## Computed change in volume per atom, substitution energy and distance to the site's neighbours for phosphorus-doped crystals

For 15 phosphorus-doped crystals, we calculated the change in volume per atom, substitution energy and distance to the site's neighbours. The calculations used PET-OMAD-S and were carried out in UPET.

| crystal | crystal structure | defect | change in volume (%) | substitution energy (eV) | mean distance to neighbours (Å) |
|---|---|---|---|---|---|
| Cu3SbSe4 | Pmn2_1 | P-doped, cell of 32 atoms | −1.113 | 0.5 | 2.285 |
| Ni2B | I4/mcm | P-doped, cell of 24 atoms | 3.289 | −0.1 | 2.213 |
| Si | R-3m | P-doped, −2.4% biaxial strain in the (111) plane, cell of 32 atoms | −0.231 | 0.0 | 2.305 |
| ZnS | zinc blende | P-doped, cell of 32 atoms | 0.394 | 2.1 | 2.275 |
| Al2Ga2BiAs3 | Pm | P-doped, cell of 32 atoms | −0.780 | −0.1 | 2.414 |
| Ge | P6_3/mmc | P-doped, cell of 36 atoms | −0.380 | 0.3 | 2.418 |
| SiGe3 | P6_3mc | P-doped, cell of 32 atoms | 0.118 | 0.4 | 2.431 |
| IrSnSe | P2_1/c | P-doped, cell of 36 atoms | −1.455 | 0.3 | 2.491 |
| Si5Ge3 | Cm | P-doped, cell of 32 atoms | −0.389 | 0.1 | 2.336 |
| ZrHfCN | R3m | P-doped, cell of 28 atoms | 3.142 | 1.1 | 2.453 |
| Si3C | R3m | P-doped, cell of 28 atoms | 1.994 | 1.5 | 2.046 |
| GeSn | wurtzite | P-doped, cell of 36 atoms | −0.222 | 0.0 | 2.619 |
| CdHgS2 | P3m1 | P-doped, cell of 36 atoms | −0.045 | 1.3 | 2.437 |
| Si9Ge | Cm | P-doped, cell of 30 atoms | −0.561 | 0.1 | 2.331 |
| SiGe | R-3m | P-doped, cell of 32 atoms | −0.459 | 0.3 | 2.406 |

At the top of the distance to the site's neighbours scale sits P-doped GeSn, with 2.619 Å. At the bottom sits P-doped Si3C, with 2.046 Å. Knowing the distance to the site's neighbours of a crystal here says little about its change in volume per atom. Take P-doped SiGe3 and P-doped ZrHfCN. Their distance to the site's neighbours is almost equal, at 2.431 Å and 2.453 Å. Yet the change in volume per atom is 0.118 % for one and 3.142 % for the other. No defect here is charged. Atoms added or removed are exchanged with the pure elements.